# Calculated minimum optical phonon frequency, formation energy, band gap and maximum zone-centre phonon frequency without LO shift for crystals that contain scandium

Below are minimum optical phonon frequency, formation energy, band gap and maximum zone-centre phonon frequency without LO shift of 14 crystals that contain scandium. We calculated them with the unnamed plane-wave code at the r2SCAN+D3(BJ)-ATM level.

```
crystal    structure  min. optical phonon at Γ (cm⁻¹)  formation energy (eV/atom)  band gap (eV)  max. phonon at Γ, no LO shift (cm⁻¹)
YScV2O8          I-4                              162                     -3.2091           2.86                                845.32
LaLuSc2O6         R3                              111                     -3.8449           4.86                                672.32
ScAlN2          R-3m                              224                     -1.7929           1.16                                708.27
ScInN2          P3m1                              127                     -1.0338           1.82                                575.67
CuScO2      P6_3/mmc                               51                     -2.6139           2.57                                752.25
Sc4InN5         I4/m                              173                     -1.7795           1.32                                566.24
ScAuO2      P6_3/mmc                               45                     -2.4548           2.23                                700.27
RbScO2      P6_3/mmc                             -110                     -2.6993           1.57                                615.76
Sr2ScNbO6      Fm-3m                             -154                     -3.4457           3.29                                867.73
YSc4N5          I4/m                              199                     -2.1665           0.41                                582.77
YScInN3         Imm2                              125                     -1.3742           1.60                                549.18
ScAlO3           R3c                              243                     -3.5756           5.27                                727.13
LaScAl2O6     P4/mmm                             -247                     -3.4184           2.38                                909.07
LaSc2BiO6         R3                               84                     -3.2155           3.41                                685.58
```

The band gap ranges from 0.41 eV for YSc4N5 to 5.27 eV for ScAlO3. In this table, the formation energy tends to drop as the band gap rises. The tendency does not hold for ScInN2 compared with YSc4N5. ScInN2 has the larger band gap, 1.82 eV against 0.41 eV. Its formation energy of -1.0338 eV/atom is still higher than the -2.1665 eV/atom of YSc4N5. The band gap of RbScO2 (1.57 eV) is close to that of YScInN3 (1.60 eV). The formation energy, however, is -2.6993 eV/atom for RbScO2 and -1.3742 eV/atom for YScInN3. Negative values in the phonon table stand for imaginary frequencies. An imaginary frequency means the structure is not stable in this form.